**Distance to the site's neighbours, gap between filled and empty levels, change in volume per atom and maximum atomic spin moment of point defects in crystals that contain gallium**

The table lists the distance to the site's neighbours, gap between filled and empty levels, change in volume per atom and maximum atomic spin moment of 6 point defects in crystals that contain gallium, calculated with PBE in the unnamed code.

```
crystal	crystal structure	defect	mean distance to neighbours (Å)	gap between filled and empty levels (eV)	change in volume (%)	max. spin moment of an atom (μB)
Ga2TeS2	I4_1md	25% As	2.47	0.5	-1.08	0.4
Ga4GeS8	C2/m	As-doped, cell of 39 atoms	2.50	0.2	-1.61	0.3
Al2Ga3InN6	Cm	C-doped, cell of 36 atoms	1.98	0.0	0.91	0.3
Al2GaInO6	Cm	Hg-doped, cell of 30 atoms	2.31	0.1	5.29	0.2
Sc2GaInO6	Cm	F-doped, cell of 30 atoms	2.13	0.0	3.54	0.2
AlGaO3	R-3	7.14% Zn	2.06	0.0	0.77	0.1
```

The data show a tendency for the gap between filled and empty levels to be larger in crystals whose distance to the site's neighbours is larger. As-doped Ga4GeS8 and Ga2TeS2 with 25% As depart from this tendency. As-doped Ga4GeS8 has the larger distance to the site's neighbours (2.50 Å against 2.47 Å), yet its gap between filled and empty levels (0.2 eV) is smaller than that of Ga2TeS2 with 25% As (0.5 eV). The mean gap between filled and empty levels is 0.0 eV among the 3 crystals that contain indium and 0.2 eV among the remainder.